Net spin moment per atom, density and volume per atom of crystals of space group P2/m

Here we compare 14 crystals of space group P2/m by their net spin moment per atom, density and volume per atom. Every value comes from a PBE+D3(BJ) calculation in VASP.

```
crystal	net moment per atom (μB)	density (g/cm³)	volume per atom (Å³)
VPtS4	0.180	6.0	17.355
Pt3ReSe2S6	0.136	8.5	18.181
VPtSe2S2	0.198	6.9	18.809
Mg3CuCl8	0.083	2.7	21.478
VSn3Se2S6	0.063	4.8	21.989
VPtTe2Se2	0.236	8.1	22.417
VSbSe4	0.095	6.0	22.485
NbVSn2Se8	0.141	6.1	23.017
VAsTe2Se2	0.000	6.4	23.461
TaVTe4	0.231	8.3	24.827
VBiTe2Se2	0.000	7.1	26.265
ZrHfTaVTe8	0.138	7.9	26.518
LaVTe4	0.237	6.3	30.541
MnPbI2Cl2	0.833	5.2	31.510
```

The densities scatter without a clear trend when we order the crystals by net spin moment per atom. Split the table in two: 6 crystals contain tellurium and average a density of 7.3 g/cm³, and the remaining ones average 5.8 g/cm³.